### Films that contain tantalum, mean nearest-neighbour distance, density of states near the Fermi level and work function

The table holds 19 films that contain tantalum with their mean nearest-neighbour distance, density of states near the Fermi level and work function, all calculated with PBE using VASP.

```
crystal         crystal structure                    film  mean nearest-neighbour distance (Å)  DOS within 0.2 eV of the Fermi level (states/eV per atom)  work function (eV)
TiTa3(010)                   Cmmm                   9.3 Å                                2.763                                                        1.8               4.672
ZrTa(0001)                      –  8 Å, Ta at the surface                                2.817                                                        1.6               4.328
TaNb3(110)                  Fm-3m                   7.0 Å                                2.811                                                        1.4               4.636
TaW(100)                     Cmmm                   4.9 Å                                2.664                                                        1.3               3.725
TiTaMo2(010)                    –  9 Å, Ti at the surface                                2.716                                                        1.2               4.433
TaVN2(11-20)                P-6m2                   4.3 Å                                2.013                                                        1.0               3.938
TaReSi4(100)                 C2/m                   4.0 Å                                2.567                                                        1.0               4.521
TaCu(10-10)                  R-3m                   4.8 Å                                2.614                                                        0.9               4.199
TaMoN2(11-20)            P6_3/mmc                   4.4 Å                                2.088                                                        0.8               3.964
Ta3W2N5(10-10)                  –   8 Å, W at the surface                                2.076                                                        0.8               4.495
TaNb3N4(11-20)              P-6m2                   4.5 Å                                2.032                                                        0.7               4.019
Ta5Ge2As3(100)                  –  9 Å, Ge at the surface                                2.593                                                        0.6               4.632
Ta2N(10-10)             CdI2 type                   8.1 Å                                2.120                                                        0.6               4.010
Ta3WO8(010)                  Cmmm                   7.1 Å                                1.965                                                        0.6               4.999
TaNi2(110)                 I4/mmm                  11.2 Å                                2.534                                                        0.6               4.712
Ta2VC3(10-10)               P-3m1                   5.4 Å                                2.003                                                        0.4               4.213
TaWCO(11-20)                 P3m1                   9.1 Å                                1.984                                                        0.4               4.904
HfTa2C3(10-10)              P-3m1                  11.1 Å                                2.123                                                        0.3               4.455
Ta2Nb3N5(010)                Amm2                  22.2 Å                                2.199                                                        0.3               4.474
```

On the whole the density of states near the Fermi level goes up with the mean nearest-neighbour distance, with some exceptions. I note Ta5Ge2As3(100) as an exception. Against TaVN2(11-20), it has the larger mean nearest-neighbour distance (2.593 Å against 2.013 Å), while its density of states near the Fermi level is lower (0.6 states/eV per atom against 1.0 states/eV per atom). The mean nearest-neighbour distance runs from 1.965 Å for Ta3WO8(010) up to 2.817 Å for ZrTa(0001).